For 9 crystals of three elements, minimum optical phonon frequency and volume per atom were calculated with PET-OMat-S in UPET and are tabulated below.

| crystal | structure | min. optical phonon at Γ (cm⁻¹) | volume per atom (Å³) |
|---|---|---|---|
| Al6CoAu | P-6m2 | -124.97 | 16.038 |
| MgGa2S4 | Cccm | -91.54 | 20.711 |
| TlIr2Si2 | P-3m1 | -37.25 | 17.427 |
| Li5AuCl6 | R3 | -36.03 | 21.881 |
| Al2NiAg | P-6m2 | 68.72 | 14.616 |
| Sc2AsN | P3m1 | 90.52 | 20.312 |
| Ga2WB2 | Imm2 | 111.62 | 12.745 |
| Ni2RuPb | Heusler | 116.57 | 14.553 |
| MnFeNi | P3m1 | 122.81 | 10.659 |

The highest minimum optical phonon frequency belongs to MnFeNi (122.81 cm⁻¹), the lowest to Al6CoAu (-124.97 cm⁻¹). Crystals whose volume per atom is larger tend to have a lower minimum optical phonon frequency.

Compared with Al6CoAu, Li5AuCl6 has a larger volume per atom (21.881 Å³, 16.038 Å³) and still a higher minimum optical phonon frequency (-36.03 cm⁻¹, -124.97 cm⁻¹). With almost equal volumes per atom of 20.711 Å³ and 20.312 Å³, MgGa2S4 and Sc2AsN still differ clearly in minimum optical phonon frequency: -91.54 cm⁻¹ against 90.52 cm⁻¹.

A negative entry in this table stands for an imaginary phonon frequency and shows that the structure is unstable as given.